We ran PBE in VASP on 14 sulfur-doped crystals. What came out is the distance to the site's neighbours, change in volume per atom and substitution energy you see in the table.

```
crystal	crystal structure	defect	mean distance to neighbours (Å)	change in volume (%)	substitution energy (eV)
Li6ClF5	P2/m	S-doped, cell of 24 atoms	2.45	5.1	5.55
Si3Ge3N8	R-3m	S-doped, cell of 28 atoms	2.21	5.1	3.74
Ge3N4	P6_3/m	S-doped, cell of 28 atoms	2.32	4.8	2.60
Si2GeC	P3m1	S-doped, cell of 36 atoms	2.50	4.3	-0.50
Ta2NbN3	P-6m2	S-doped, cell of 24 atoms	2.35	3.5	2.42
InN	wurtzite	S-doped, cell of 36 atoms	2.53	3.3	-0.59
Hf3TiN4	R-3m	S-doped, cell of 32 atoms	2.45	3.1	3.07
Zn3Cd2O5	Cm	S-doped, cell of 30 atoms	2.40	2.8	1.52
Sc2Nb2BC	Cm	S-doped, cell of 24 atoms	2.44	2.4	-1.15
HfC	rock salt	S-doped, cell of 54 atoms	2.47	1.4	-0.66
Ga2SbAs	Pmm2	S-doped, cell of 24 atoms	2.54	0.6	0.18
MoP	WC type	S-doped, −0.8% biaxial strain in the (0001) plane, cell of 36 atoms	2.45	-0.1	0.64
CaMgAsBr	Pmm2	S-doped, cell of 32 atoms	2.63	-0.7	-0.87
AlInSbP	R3m	S-doped, cell of 28 atoms	2.59	-2.1	-1.01
```

Average the change in volume per atom over the 3 crystals that contain germanium. You get 4.7 %. Over the rest, 1.8 %. Put the substitution energy next to the change in volume per atom. Mostly, when one goes up, so does the other. The trend isn't perfect. Compare S-doped Hf3TiN4 with S-doped Si2GeC. Substitution energy: 3.07 eV and -0.50 eV. Change in volume per atom: 3.1 % and 4.3 %. So S-doped Hf3TiN4 has the higher substitution energy, but its change in volume per atom is smaller. The defect energies are for neutral defects. The reference is the pure elements, which the atoms are exchanged with.